Table lists 10 point defects in crystals that contain nitrogen with substitution energy, change in volume per atom and distance to the site's neighbours, calculated with PET-MAD-S 1.6 in UPET.

```
crystal     crystal structure                                                                defect  substitution energy (eV)  change in volume (%)  mean distance to neighbours (Å)
ZnSiN2                    R3m  Al-doped, −1.6% biaxial strain in the (0001) plane, cell of 28 atoms                    −0.572                   0.1                            1.792
Zr3TiN4                P4/mmm  Hf-doped, +0.75% biaxial strain in the (001) plane, cell of 32 atoms                     0.030                  −0.1                            2.260
Sc5AlN6                  C2/m                                            Ti-doped, cell of 24 atoms                     0.337                  −1.5                            2.138
Sc4InN3              P6_3/mmc                                            Zr-doped, cell of 48 atoms                     0.425                   0.2                            2.178
TaNb2N3                 P-6m2   W-doped, +1.5% biaxial strain in the (0001) plane, cell of 24 atoms                     2.296                  −0.5                            2.210
HfN                 rock salt                                             S-doped, cell of 32 atoms                     2.558                   3.1                            2.448
Zr2TaNb5N5               Pmm2                                            Sb-doped, cell of 26 atoms                     4.292                   1.5                            2.301
Sc2GaN3                Cmc2_1                                            Cd-doped, cell of 36 atoms                     5.348                   1.0                            2.326
ZrHf3N4                 Pm-3m                                            Sn-doped, cell of 32 atoms                     5.616                   0.2                            2.219
Sc3AlN4                  Cmmm                                            Ge-doped, cell of 32 atoms                     8.291                   5.5                            2.407
```

Where the substitution energy is higher, the change in volume per atom is mostly larger too. Exception: Sn-doped ZrHf3N4 has the higher substitution energy (5.616 eV vs 2.558 eV for S-doped HfN), but its change in volume per atom is smaller (0.2 % vs 3.1 %). One more deviation concerns Ti-doped Sc5AlN6 and Al-doped ZnSiN2. Of the two, Ti-doped Sc5AlN6 has the higher substitution energy, 0.337 eV to −0.572 eV. Its change in volume per atom (−1.5 %) is nevertheless smaller than that of Al-doped ZnSiN2 (0.1 %). The highest substitution energy belongs to Ge-doped Sc3AlN4 (8.291 eV) and the lowest to Al-doped ZnSiN2 (−0.572 eV). The defects are neutral. Their energies refer to atoms exchanged with the pure elements.